The following table reports calculated minimum direct gaps for 8 crystals of space group P4/nmm. The calculations were made with LDA, and FLEUR was used throughout. Before these calculations, the structures were relaxed with a different method, PBEsol. Unlike the other columns, the mean atomic mass requires no calculation, being fixed by the formula. Some of these crystals exist only on paper, and calculations of this type do not indicate whether all of them can be produced.

```
crystal,mean atomic mass (u),minimum direct gap (eV)
BaCuTeF,87,0.8
BaCuSeF,75,1.3
LaSF,63,1.3
BaCuSF,63,1.5
SrZnAsF,62,0.6
PbClF,87,3.2
SnClF,58,2.6
BaClF,64,5.1
```

The largest minimum direct gap in the table belongs to BaClF (5.1 eV). The smallest is that of SrZnAsF (0.6 eV). For the crystals listed, knowledge of the minimum direct gap gives little indication of the mean atomic mass.